Table of electron affinity and band gap for films that contain magnesium

Calculations with PBE in Quantum ESPRESSO 7.5 were carried out for 9 films that contain magnesium, and the resulting electron affinity and band gap are collected in the table.

```
crystal	crystal structure	film	electron affinity (eV)	band gap (eV)
MgGeO3(001)	C2/m	11.9 Å	4.5	2.6
BaMgAg2O4(001)	–	9 Å, Mg at the surface	4.5	0.6
MgZnF4(100)	P-42_1m	9.5 Å	4.4	4.6
Mg2ZnCdO4(11-20)	P3m1	5.1 Å	3.9	1.6
MgZn2O3(110)	–	10 Å, Mg at the surface	3.8	1.4
Mg2PCl(11-20)	P3m1	11.9 Å	3.5	1.6
BaMg2P2(11-20)	P-3m1	6.6 Å	3.0	0.8
La2MgTiO6(010)	P2_1/c	11.3 Å	2.7	2.9
MgO(110)	–	14 Å, Mg at the surface	2.6	2.1
```

No consistent tendency linking electron affinity to band gap can be made out from these data.